Calculated values of ionisation energy, mean nearest-neighbour distance, electron affinity and minimum direct gap are given for 19 films with (11-20) faces. The calculations used r2SCAN in the unnamed code.

```
crystal,crystal structure,film,ionisation energy (eV),mean nearest-neighbour distance (Å),electron affinity (eV),minimum direct gap (eV)
Y2ScAlO6(11-20),P-6m2,5.3 Å,5.033,1.96,1.6,3.487
CuScO2(11-20),–,"10 Å, Sc at the surface",4.293,1.87,1.7,2.600
BaSr2MgO4(11-20),–,"8 Å, Mg at the surface",3.903,2.19,1.8,2.178
ScInN2(11-20),P3m1,8.9 Å,4.706,2.07,3.2,1.635
MgZnSe2(11-20),P3m1,8.3 Å,6.301,2.44,3.3,2.983
ZnCdTe2(11-20),P3m1,8.8 Å,5.643,2.65,3.4,2.249
ZnSe(11-20),wurtzite,8.1 Å,6.135,2.39,3.4,2.687
Mg2ZnCdO4(11-20),P3m1,5.0 Å,5.766,1.94,3.5,2.240
LiNbO3(11-20),R3c,10.4 Å,7.265,1.87,3.6,3.617
LiTaO3(11-20),R3c,7.8 Å,7.333,1.90,3.7,3.603
MgS2(11-20),R-3m,4.0 Å,5.913,2.20,3.8,2.287
Zn2Cd3Se2S3(11-20),R3m,6.1 Å,6.035,2.40,3.8,2.211
GaSb(11-20),wurtzite,12.8 Å,4.808,2.63,3.9,1.168
ZnCdSe2(11-20),R3m,10.3 Å,5.935,2.47,4.0,1.905
CsIBr2(11-20),R-3m,9.6 Å,6.038,2.98,4.0,2.091
ZnInAsTe(11-20),R3m,6.4 Å,5.279,2.52,4.2,1.056
Al4SbAsP2(11-20),R3m,10.1 Å,5.187,2.40,4.5,1.123
InN(11-20),wurtzite,7.2 Å,5.448,2.10,4.8,0.796
In2O3(11-20),R-3c,11.0 Å,6.846,2.10,5.8,1.059
```

- Values of minimum direct gap range from 0.796 eV for InN(11-20) to 3.617 eV for LiNbO3(11-20).
- As a tendency, a larger minimum direct gap goes with a smaller electron affinity.
- Compare LiTaO3(11-20) with BaSr2MgO4(11-20): the minimum direct gap is 3.603 eV against 2.178 eV, so larger for LiTaO3(11-20), while the electron affinity of LiTaO3(11-20) is larger, 3.7 eV against 1.8 eV.
- Compare BaSr2MgO4(11-20) and Zn2Cd3Se2S3(11-20): close in minimum direct gap (2.178 eV, 2.211 eV), they are well apart in electron affinity (1.8 eV, 3.8 eV).